We consider here 8 crystals of space group P4/mmm that contain fluorine, whose mean nearest-neighbour distance, elastic constant C13, elastic constant C33 and elastic constant C12 were computed with SevenNet-0 in SevenNet and are listed in the table that follows.

```
crystal    mean nearest-neighbour distance (Å)  C13 (GPa)  C33 (GPa)  C12 (GPa)
Tl2BrF                                   3.144       9.78         44         22
Pb2SbF                                   2.797      31.85         48         53
Sr2SbF                                   2.811      19.36         61         30
Cs2SnPbF6                                2.608      24.00         76         24
Ca2SbF                                   2.653      24.90         76         41
LiAgF2                                   2.322      48.30         90         45
SrCaF4                                   2.441      42.11        135         56
YHF2                                     2.180      22.61        184         13
```

The extremes of mean nearest-neighbour distance are found in Tl2BrF (3.144 Å) and YHF2 (2.180 Å). There is a general tendency for the elastic constant C33 to be lower in those crystals whose mean nearest-neighbour distance is larger. Compare Sr2SbF with Pb2SbF: the mean nearest-neighbour distance is larger for Sr2SbF (2.811 Å, against 2.797 Å), whereas the elastic constant C33 is higher (61 GPa, against 48 GPa).